### Computed values of elastic constant C11, elastic constant C33 and volume per atom for crystals of space group P-4m2 that contain oxygen

For 11 crystals of space group P-4m2 that contain oxygen, the elastic constant C11, elastic constant C33 and volume per atom given below were calculated with PET-OMat-S, using UPET.

| crystal | C11 (GPa) | C33 (GPa) | volume per atom (Å³) |
|---|---|---|---|
| ZrNbO4 | 338.19 | 234 | 11.3 |
| ZnCdO2 | 158.40 | 134 | 14.5 |
| Hf4TiSi2GeO16 | 371.33 | 428 | 11.5 |
| ZrHf4TiSi2O16 | 346.88 | 332 | 12.0 |
| Gd2O3 | 171.63 | 184 | 16.6 |
| HfNbO4 | 344.49 | 231 | 11.1 |
| Cu3SnO | 83.90 | 90 | 14.9 |
| Zr2HfNbO8 | 344.94 | 250 | 11.3 |
| HfVRu2O8 | 283.76 | 191 | 12.6 |
| Zn3CdO4 | 177.75 | 143 | 13.4 |
| CdCo3O4 | 174.57 | 121 | 13.3 |

A higher elastic constant C33 tends to accompany a higher elastic constant C11, though not in every case. Although ZrNbO4 has a higher elastic constant C33 than HfNbO4 (234 GPa and 231 GPa), its elastic constant C11 of 338.19 GPa is lower than the 344.49 GPa of HfNbO4.

Hf4TiSi2GeO16 has the highest elastic constant C33 in the table, 428 GPa. The lowest value, 90 GPa, belongs to Cu3SnO. Averaged over the 5 crystals that contain hafnium, the elastic constant C33 is 286 GPa. Over the other crystals it is 151 GPa.